This table gives calculated formation energy, minimum optical phonon frequency and mean nearest-neighbour distance for 9 crystals of space group Pmm2. The method is PET-OMat-S, and the calculations were done in UPET 0.3.1.

```json
[
  {"crystal": "NiAg5Sn2", "formation energy (eV/atom)": 0.02, "min. optical phonon at Γ (cm⁻¹)": 12.5, "mean nearest-neighbour distance (Å)": 2.826},
  {"crystal": "Al2Cd3Pd3", "formation energy (eV/atom)": -0.33, "min. optical phonon at Γ (cm⁻¹)": 17.0, "mean nearest-neighbour distance (Å)": 2.792},
  {"crystal": "MnZn2NiTe4", "formation energy (eV/atom)": -0.23, "min. optical phonon at Γ (cm⁻¹)": 37.1, "mean nearest-neighbour distance (Å)": 2.598},
  {"crystal": "MgCdSeS", "formation energy (eV/atom)": -0.98, "min. optical phonon at Γ (cm⁻¹)": 63.9, "mean nearest-neighbour distance (Å)": 2.537},
  {"crystal": "Cu5PdSn2", "formation energy (eV/atom)": -0.10, "min. optical phonon at Γ (cm⁻¹)": 73.4, "mean nearest-neighbour distance (Å)": 2.660},
  {"crystal": "Al3BAsP3", "formation energy (eV/atom)": -0.34, "min. optical phonon at Γ (cm⁻¹)": 83.3, "mean nearest-neighbour distance (Å)": 2.279},
  {"crystal": "Al4Ni2IrRu", "formation energy (eV/atom)": -0.74, "min. optical phonon at Γ (cm⁻¹)": 101.4, "mean nearest-neighbour distance (Å)": 2.522},
  {"crystal": "Fe3Ni5", "formation energy (eV/atom)": -0.03, "min. optical phonon at Γ (cm⁻¹)": 122.6, "mean nearest-neighbour distance (Å)": 2.481},
  {"crystal": "MnFeNi5Ir", "formation energy (eV/atom)": -0.10, "min. optical phonon at Γ (cm⁻¹)": 123.8, "mean nearest-neighbour distance (Å)": 2.507}
]
```

At one end of the minimum optical phonon frequency column stands MnFeNi5Ir with 123.8 cm⁻¹. At the other end stands NiAg5Sn2 with 12.5 cm⁻¹. Where the mean nearest-neighbour distance is larger, the minimum optical phonon frequency is mostly lower. MnFeNi5Ir and Al3BAsP3 go against this. Although MnFeNi5Ir has the larger mean nearest-neighbour distance of the two (2.507 Å and 2.279 Å), its minimum optical phonon frequency of 123.8 cm⁻¹ is higher than the 83.3 cm⁻¹ of Al3BAsP3.